Minimum optical phonon frequency and band gap calculated for crystals that contain oxygen

We report here the minimum optical phonon frequency and band gap of 11 crystals that contain oxygen, as calculated at the RPBE level in SIESTA.

| crystal | structure | min. optical phonon at Γ (cm⁻¹) | band gap (eV) |
|---|---|---|---|
| BaTiO3 | cubic perovskite | -278 | 1.7 |
| TiCdSO2 | P4/mmm | -259 | 0.0 |
| NaYO2 | I4_1/amd | -80 | 4.2 |
| NaLuO2 | I4_1/amd | -65 | 3.8 |
| Ag2O | Pn-3m | 56 | 0.0 |
| TiO2 | I4_1/amd | 68 | 2.1 |
| HfSi3O8 | Cmmm | 70 | 3.2 |
| BaZrO3 | cubic perovskite | 93 | 3.1 |
| Li5CuSO2 | P4/mmm | 140 | 2.6 |
| IrO2 | rutile | 170 | 0.0 |
| Si3GeO8 | Cmmm | 180 | 3.1 |

For the crystals in the table, the minimum optical phonon frequency and the band gap appear to be unrelated.

By convention, imaginary phonon frequencies are reported here as negative numbers, and their appearance signals that the structure is not stable in this form.